The table below holds the band gap and effective electron mass of 12 crystals that contain chlorine, obtained from r2SCAN+rVV10 calculations performed in the unnamed code. The mean atomic mass requires no calculation, as the formula determines it.

```
crystal            band gap (eV)  electron mass (mₑ)  mean atomic mass (u)
BaCaNCl (R3m)               1.93                 0.6                    57
Ba4Cl5F3 (Pm)               5.72                 0.8                    65
Cs2SnCl6 (Fm-3m)            3.06                 0.5                    66
K2PdCl4 (P4/mmm)            1.64                 1.0                    47
Li5BrCl4 (I4/mmm)           6.65                 0.4                    26
Ba5Br8Cl2 (P4/n)            4.80                 0.7                    93
Ba2SiN2Cl2 (C2/m)           3.13                 0.5                    57
Ca5Br8Cl2 (P4/n)            4.82                 1.0                    61
K2BrCl (P4/mmm)             5.35                 0.4                    48
CsTlSnCl6 (F-43m)           2.95                 0.5                    74
C4S3Cl4 (P-1)               1.93                 2.0                    26
LuCuCl2F2 (P4mm)            1.14                 0.4                    58
```

The effective electron mass varies without a discernible dependence on the band gap.